**Comparison of cadmium-doped crystals by distance to the site's neighbours and change in volume per atom**

All values below come from PET-OMAD-S calculations in UPET and give the distance to the site's neighbours and change in volume per atom of 12 cadmium-doped crystals.

```
crystal     crystal structure                      defect  mean distance to neighbours (Å)  change in volume (%)
Mg5Ge                     R32  Cd-doped, cell of 24 atoms                             3.09                  −0.3
In3Pd2                  P-3m1  Cd-doped, cell of 30 atoms                             2.77                  −0.2
InRh                CsCl type  Cd-doped, cell of 32 atoms                             2.79                  −0.1
Al5Ag                    C2/m  Cd-doped, cell of 36 atoms                             2.89                   0.9
TiAl                     Pmmm  Cd-doped, cell of 24 atoms                             2.89                   1.1
ZnTe              zinc blende  Cd-doped, cell of 32 atoms                             2.78                   1.3
Ga3AlAs4                P-43m  Cd-doped, cell of 32 atoms                             2.58                   1.3
NbZn3              Cu3Au type  Cd-doped, cell of 32 atoms                             2.80                   1.4
Li2AlGa2Ge                 Cm  Cd-doped, cell of 24 atoms                             2.74                   1.6
Al2InN3                  P3m1  Cd-doped, cell of 36 atoms                             2.24                   1.9
CaCuP                P6_3/mmc  Cd-doped, cell of 24 atoms                             2.46                   2.8
GaB2As3                  P3m1  Cd-doped, cell of 48 atoms                             2.47                   3.1
```

The largest distance to the site's neighbours belongs to Cd-doped Mg5Ge (3.09 Å), the smallest to Cd-doped Al2InN3 (2.24 Å). Crystals with a larger distance to the site's neighbours tend to have a smaller change in volume per atom. Compare Cd-doped TiAl with Cd-doped In3Pd2: the distance to the site's neighbours of Cd-doped TiAl is larger at 2.89 Å (against 2.77 Å), but its change in volume per atom of 1.1 % is larger than the −0.2 % of Cd-doped In3Pd2.